**Point defects in crystals that contain magnesium, calculated maximum atomic spin moment and gap between filled and empty levels**

This table contains 12 point defects in crystals that contain magnesium and their maximum atomic spin moment and gap between filled and empty levels, each calculated with HSE06 in VASP. Structural relaxation preceded these calculations and was carried out with PBEsol.

```
crystal,crystal structure,defect,max. spin moment of an atom (μB),gap between filled and empty levels (eV)
Mg3P2,P-3m1,"P interstitial, cell of 31 atoms",0.14,0.00
Mg2SiO4,spinel,25% Ga,0.20,0.00
MgCd2S3,P3m1,"P-doped, cell of 24 atoms",0.31,0.00
Mg2SiGeN4,P2_1,"Ga-doped, cell of 32 atoms",0.32,0.22
MgZn2CdS4,Amm2,"Bi-doped, cell of 32 atoms",0.33,0.86
Mg2ZnO3,P-3m1,"Au-doped, cell of 24 atoms",0.53,1.87
MgGeO3,C2/m,25% In,0.67,0.93
MgF2,Pa-3,25% Cu,0.84,4.81
Mg3NiF8,P2/m,6.25% O,1.79,2.74
Mg2C,antifluorite,"Co-doped, cell of 48 atoms",2.44,1.23
MgO,wurtzite,"Fe-doped, cell of 36 atoms",3.60,1.52
Mg3FeF8,Cmmm,"F vacancy (site 1 of 3), cell of 23 atoms",3.74,1.83
```

- Of the crystals listed, the F vacancy in Mg3FeF8 has the largest maximum atomic spin moment (3.74 μB) and the P interstitial in Mg3P2 the smallest maximum atomic spin moment (0.14 μB).
- The maximum atomic spin moment is mostly larger where the gap between filled and empty levels is larger, though not in every case.
- The tendency does not hold for Au-doped Mg2ZnO3 and Co-doped Mg2C. Although Au-doped Mg2ZnO3 has the larger gap between filled and empty levels, 1.87 eV compared with 1.23 eV, its maximum atomic spin moment of 0.53 μB is smaller than the 2.44 μB of Co-doped Mg2C.
- For the 3 crystals that contain fluorine, the mean maximum atomic spin moment is 2.12 μB. For the remaining crystals it is 0.95 μB.